# Crystals that contain bismuth, calculated formation energies

Calculated formation energies of 12 crystals that contain bismuth (rev-vdW-DF2, Quantum ESPRESSO 7.5). Unlike the other columns, the mean atomic mass is taken from the formula.

| crystal | structure | mean atomic mass (u) | formation energy (eV/atom) |
|---|---|---|---|
| Bi4IN | P3m1 | 162.8 | 0.1819 |
| BiSbTe3 | R3m | 142.7 | −0.1724 |
| Bi3SbTe4Se2 | Pm | 141.7 | −0.2680 |
| WBiF | P-6m2 | 137.3 | 0.0286 |
| In2BiBr | P-6m2 | 129.6 | −0.2465 |
| Ge2BiSb3Te8 | R3m | 124.3 | −0.1225 |
| GaGeBiTe4 | R3m | 123.1 | −0.1505 |
| InGe2BiTe5 | P-3m1 | 123.0 | −0.1613 |
| ScGe2BiTe5 | R3m | 115.2 | −0.4294 |
| Sr2Bi2Se5 | P-3m1 | 109.8 | −1.1426 |
| Bi2Sb2TeSe2S3 | Pm | 104.3 | −0.3476 |
| Na2La2BiCl5 | I4/mmm | 71.0 | −1.7831 |

The formation energy is highest for Bi4IN (0.1819 eV/atom) and lowest for Na2La2BiCl5 (−1.7831 eV/atom). Where the formation energy is higher, the mean atomic mass is mostly higher as well.

Compared with Bi3SbTe4Se2, GaGeBiTe4 has the higher formation energy (−0.1505 eV/atom against −0.2680 eV/atom), yet its mean atomic mass of 123.1 u is lower than the 141.7 u of Bi3SbTe4Se2. Likewise, Ge2BiSb3Te8 has a higher formation energy than BiSbTe3 (−0.1225 eV/atom against −0.1724 eV/atom), and its mean atomic mass (124.3 u) is nonetheless lower than that of BiSbTe3 (142.7 u).